Below are calculated band gap and mean nearest-neighbour distance for 9 crystals of space group F-43m that contain germanium. The values come from PBEsol calculations run in VASP 6.6.1.

```
crystal     band gap (eV)  mean nearest-neighbour distance (Å)
TiSi4GeN8            3.04                                 1.89
HfSi4GeN8            2.99                                 1.90
ZrSi4GeN8            2.87                                 1.90
GeSnO4               2.04                                 1.76
TiNi4GeO8            0.48                                 1.88
LiMg2Ge              0.00                                 2.89
CuAgPdGe             0.00                                 2.66
SrCaScGeO6           0.00                                 2.07
MnNiRhGe             0.00                                 2.55
```

In the series TiSi4GeN8 3.04 eV, ZrSi4GeN8 2.87 eV, HfSi4GeN8 2.99 eV, one element moves down its group, but the band gap does not change in one direction throughout. Across the table, the mean nearest-neighbour distance largely falls as the band gap rises. The trend does not hold for HfSi4GeN8 compared with TiNi4GeO8. With a band gap of 2.99 eV against 0.48 eV, HfSi4GeN8 still has the larger mean nearest-neighbour distance, 1.90 Å against 1.88 Å. The mean band gap is 2.97 eV for the 3 crystals that contain silicon and 0.42 eV for all others.

Band gaps calculated with PBEsol are usually smaller than measured ones.